Change in volume per atom, distance to the site's neighbours and substitution energy of point defects in crystals that contain tin: calculated values

For 13 point defects in crystals that contain tin, the change in volume per atom, distance to the site's neighbours and substitution energy were calculated with PBEsol, using the unnamed plane-wave code. The results are collected in the following table.

```
crystal     crystal structure                      defect  change in volume (%)  mean distance to neighbours (Å)  substitution energy (eV)
Pd9Sn2Bi               P4/mmm  Al-doped, cell of 24 atoms                −1.494                           2.7647                      −0.5
CuAg5Sn2                   Pm  Sb-doped, cell of 32 atoms                 0.427                           2.9450                       0.3
Si7Sn3                    R3m  Bi-doped, cell of 40 atoms                 0.796                           2.6755                       1.0
ZnSnP2                  I-42d   B-doped, cell of 40 atoms                −3.987                           2.0359                       1.0
IrSnSe                 P2_1/c  As-doped, cell of 36 atoms                −0.755                           2.5629                       0.7
Ge7Sn                    P3m1   P-doped, cell of 32 atoms                −1.650                           2.4263                       0.1
SiGe3Sn2                 P3m1  Sb-doped, cell of 24 atoms                 2.524                           2.7418                       0.6
Cu2ZnSnS4                 I-4  Rh-doped, cell of 32 atoms                −2.284                           2.2704                       1.2
Sn3PbTe4                 Cmmm  Bi-doped, cell of 32 atoms                 0.463                           3.1412                       0.7
Zr2AuIrSn2                R3m  Fe-doped, cell of 24 atoms                −1.153                           2.6451                       1.7
CdCu2SnSe4              I-42m  Bi-doped, cell of 32 atoms                 1.218                           2.7567                       1.0
GeSn              zinc blende  Ga-doped, cell of 32 atoms                −1.494                           2.4764                       0.0
CdSnO3                    R-3  Al-doped, cell of 40 atoms                −2.085                           2.0482                      −2.7
```

The distance to the site's neighbours ranged from 2.0359 Å for B-doped ZnSnP2 to 3.1412 Å for Bi-doped Sn3PbTe4. In most cases, a crystal with a larger distance to the site's neighbours than another also had a larger change in volume per atom. An exception was found in Al-doped Pd9Sn2Bi and Bi-doped Si7Sn3. Although the distance to the site's neighbours was larger for Al-doped Pd9Sn2Bi (2.7647 Å) than for Bi-doped Si7Sn3 (2.6755 Å), the change in volume per atom of Al-doped Pd9Sn2Bi was smaller: −1.494 % against 0.796 %. The crystals Al-doped Pd9Sn2Bi and Bi-doped CdCu2SnSe4 had nearly the same distance to the site's neighbours, 2.7647 Å and 2.7567 Å, but clearly different values of the change in volume per atom: −1.494 % and 1.218 %. Each defect was neutral, and its energy was taken relative to the pure elements with which atoms were exchanged.